The maximum atomic spin moment and gap between filled and empty levels in this table come from LAK calculations in VASP and cover 8 point defects in crystals that contain selenium. Structure relaxation was done earlier with PBEsol, and I kept those structures here.

| crystal | crystal structure | defect | max. spin moment of an atom (μB) | gap between filled and empty levels (eV) |
|---|---|---|---|---|
| MnSe | NiAs type | Se vacancy, cell of 35 atoms | 4.332 | 0.524 |
| Mg3Zn3Se4S2 | P-4m2 | 16.7% Fe | 3.448 | 0.918 |
| BiSbSe3 | – | Ti-doped, sheet, cell of 20 atoms | 0.865 | 0.352 |
| As2Se3 | – | As-on-Se antisite (site 1 of 2), sheet, cell of 30 atoms | 0.322 | 0.939 |
| Ge2SnTe2Se | P3m1 | 12.5% B | 0.291 | 0.000 |
| Cd2HgTe2Se | P3m1 | Bi-doped, cell of 24 atoms | 0.254 | 0.000 |
| BiSbTe2Se | – | Si-doped, sheet, cell of 20 atoms | 0.183 | 0.171 |
| MgHgTeSe | R3m | 14.3% Tl | 0.162 | 0.000 |

I see a general tendency for a larger maximum atomic spin moment to go with a larger gap between filled and empty levels. One case against the trend: for the Se vacancy in MnSe the maximum atomic spin moment is 4.332 μB and the gap between filled and empty levels is 0.524 eV, for the As-on-Se antisite in As2Se3 the maximum atomic spin moment is 0.322 μB and the gap between filled and empty levels is 0.939 eV. The larger maximum atomic spin moment here comes with the smaller gap between filled and empty levels.

A further case is Ge2SnTe2Se with 12.5% B compared with Si-doped BiSbTe2Se. Its maximum atomic spin moment is larger (0.291 μB versus 0.183 μB), and still the gap between filled and empty levels comes out smaller for Ge2SnTe2Se with 12.5% B, at 0.000 eV against 0.171 eV for Si-doped BiSbTe2Se. For the crystals that contain tellurium, 4 in all, the maximum atomic spin moment averages 0.223 μB. For the remaining ones it averages 2.242 μB. Of all entries, the Se vacancy in MnSe has the largest maximum atomic spin moment, at 4.332 μB, and MgHgTeSe with 14.3% Tl has the smallest, at 0.162 μB.